# On the volume per atom, formation energy and maximum atomic spin moment of crystals that contain scandium

The 13 crystals that contain scandium in the following table are characterised by their volume per atom, formation energy and maximum atomic spin moment, each value being the result of a calculation with PBE+U in VASP 6.6.1. Calculations of this kind do not show whether all of these crystals can actually be made, and some of them exist only on paper.

| crystal | structure | volume per atom (Å³) | formation energy (eV/atom) | max. spin moment of an atom (μB) |
|---|---|---|---|---|
| ScNbVO6 | P-1 | 11.13 | -3.094 | 1.0 |
| Ca2ScFe3O8 | P4/mmm | 12.06 | -2.508 | 4.2 |
| Sr2ScMn3O7 | Pmmm | 13.35 | -2.593 | 4.2 |
| Ba4Sc2Fe2O9 | Fmmm | 16.77 | -2.955 | 3.6 |
| SrScFeO4 | P2_12_12_1 | 14.71 | -2.830 | 4.2 |
| ScNiF5 | Cmcm | 14.15 | -3.346 | 1.9 |
| ScVO2F2 | C2/c | 13.68 | -3.330 | 1.9 |
| ScCoNiO4 | Pmc2_1 | 11.14 | -2.098 | 2.0 |
| GdScO3 | Pnma | 12.84 | -3.912 | 6.8 |
| ScV3FeO8 | Cmc2_1 | 11.53 | -2.625 | 4.2 |
| ScMnO3 | P6_3cm | 11.40 | -2.993 | 3.8 |
| ScFeAg2F7 | Imma | 15.02 | -2.705 | 3.8 |
| Na2ScMnF7 | Ima2 | 14.72 | -3.462 | 4.7 |

If one sets the volume per atom against the maximum atomic spin moment, no consistent pattern emerges for these crystals.